# Substitution energy and maximum atomic spin moment across bismuth-doped crystals

Each row is one of 13 bismuth-doped crystals. The columns give substitution energy and maximum atomic spin moment. Every value was calculated with PBE, using Quantum ESPRESSO.

```
crystal     crystal structure                                                                 defect  substitution energy (eV)  max. spin moment of an atom (μB)
CaMn2Sb2                P-3m1                                             Bi-doped, cell of 30 atoms                       0.6                             3.872
VO2                  P4_2/mnm                                             Bi-doped, cell of 24 atoms                       4.7                             0.824
HfVO4                  Pmn2_1                                             Bi-doped, cell of 24 atoms                       3.4                             0.727
TiSnPb2O6                P4mm                                             Bi-doped, cell of 40 atoms                       2.3                             0.241
BaLi4Se2I2             P4/mmm                                             Bi-doped, cell of 36 atoms                       3.4                             0.237
Mg2TeS                     Cm  Bi-doped, +2.4% biaxial strain in the (11-20) plane, cell of 32 atoms                       2.4                             0.210
S                      P3_121                                             Bi-doped, cell of 27 atoms                       0.5                             0.203
Mg2SiGeO6                  R3                                             Bi-doped, cell of 40 atoms                       4.1                             0.159
Rb2TeS                     P3                                             Bi-doped, cell of 36 atoms                       1.7                             0.150
Mg2TiGeO6                  R3                                             Bi-doped, cell of 40 atoms                       5.8                             0.147
CaLa2SnO6                 R-3                                             Bi-doped, cell of 40 atoms                       2.9                             0.122
MgHfAl2O6                Imm2                                             Bi-doped, cell of 40 atoms                       5.8                             0.087
NiS                 rock salt                                             Bi-doped, cell of 28 atoms                       0.8                             0.001
```

The largest maximum atomic spin moment belongs to Bi-doped CaMn2Sb2, at 3.872 μB. The smallest belongs to Bi-doped NiS, at 0.001 μB. There is no clear pattern between the maximum atomic spin moment and the substitution energy in this data.

Each defect is neutral. Its energy counts atoms as exchanged with the pure elements.